### Calculated values of maximum atomic spin moment and gap between filled and empty levels: point defects in crystals that contain tantalum

The following values of maximum atomic spin moment and gap between filled and empty levels for 9 point defects in crystals that contain tantalum are calculated, not measured. The calculations used PBEsol as implemented in CP2K. Structural relaxation was carried out separately, with PBE, before these values were calculated.

```
crystal      crystal structure                                                             defect  max. spin moment of an atom (μB)  gap between filled and empty levels (eV)
TaNbO5                    Pmm2                          O vacancy (site 2 of 7), cell of 27 atoms                               0.0                                      0.00
TaCu3Se4                 P-43m                                Cu-on-Ta antisite, cell of 32 atoms                               0.3                                      0.00
YTaO4                     P2_1                                          H-doped, cell of 24 atoms                               0.6                                      0.00
TaInSi2O8                I-4m2                                         Pb-doped, cell of 48 atoms                               0.6                                      0.12
Lu2TaNbO8                   P2                                          P-doped, cell of 24 atoms                               0.7                                      0.45
TaNbAl2N4O2                 P1                                                              25% C                               0.7                                      0.76
Sr4TaAlO8                 C2/m                                                            6.25% N                               0.8                                      0.59
Li2TaNbO6                   R3                                       Ta vacancy, cell of 39 atoms                               1.0                                      0.00
TaCrO4                    Cmmm  Hf-doped, −3% biaxial strain in the (001) plane, cell of 24 atoms                               2.8                                      0.00
```

The maximum atomic spin moment is largest for Hf-doped TaCrO4, at 2.8 μB, and smallest for the O vacancy in TaNbO5, at 0.0 μB. In this table there is no clear relation between the maximum atomic spin moment and the gap between filled and empty levels.